**Band gap and density computed for a set of crystals that contain nitrogen**

For this entry we calculated the band gap and density of 8 crystals that contain nitrogen, using PBEsol as implemented in GPAW 26.7.0.

```
crystal    structure  band gap (eV)  density (g/cm³)
HfSiGe4N8       C2/m            1.0             6.98
YSc3In2N6       C2/m            0.7             6.11
Ti2AlN      P6_3/mmc            0.0             4.39
AlIn3N4           Cm            0.4             6.30
Ta2CrN3        P-62m            0.0            11.88
Sc3AlN4        Pm-3m            0.3             4.28
Ba3PN          Pm-3m            0.0             4.96
TaWCN             Cm            0.0            15.44
```

As far as this table goes, the band gap and the density are not related in any obvious way.

Keep in mind that PBEsol usually gives band gaps smaller than the measured values.